Below you'll find density of states near the Fermi level and maximum shift of a host atom for 6 point defects in crystals that contain indium. These are calculated values (r2SCAN+D3(BJ)-ATM, run in the unnamed code).

| crystal | crystal structure | defect | DOS within 0.4 eV of the Fermi level (states/eV per atom) | max. shift of a host atom (Å) |
|---|---|---|---|---|
| Nb15In | Pm-3m | Nb vacancy (site 2 of 4), cell of 31 atoms | 1.0 | 0.1 |
| Zr3InN2 | P6_3/mmc | Zr vacancy (3-fold site), cell of 35 atoms | 0.4 | 0.1 |
| InAg6Sn | Pmm2 | In-on-Ag antisite (site 1 of 4), cell of 32 atoms | 0.3 | 0.0 |
| In8As5N3 | I-4m2 | N vacancy (site 1 of 2), cell of 31 atoms | 0.2 | 0.2 |
| In5CuSe8 | F-43m | Cu-on-Se antisite (next to 1 Cu and 3 In), cell of 28 atoms | 0.2 | 0.3 |
| Y3Sc2InP6 | P3m1 | P-on-Y antisite (site 3 of 3), cell of 48 atoms | 0.2 | 0.3 |

Going up in density of states near the Fermi level, the maximum shift of a host atom mostly goes down: a higher density of states near the Fermi level tends to come with a smaller maximum shift of a host atom. The Nb vacancy in Nb15In doesn't fit that tendency. Its density of states near the Fermi level is higher than that of the In-on-Ag antisite in InAg6Sn (1.0 states/eV per atom against 0.3 states/eV per atom), yet its maximum shift of a host atom is larger (0.1 Å against 0.0 Å).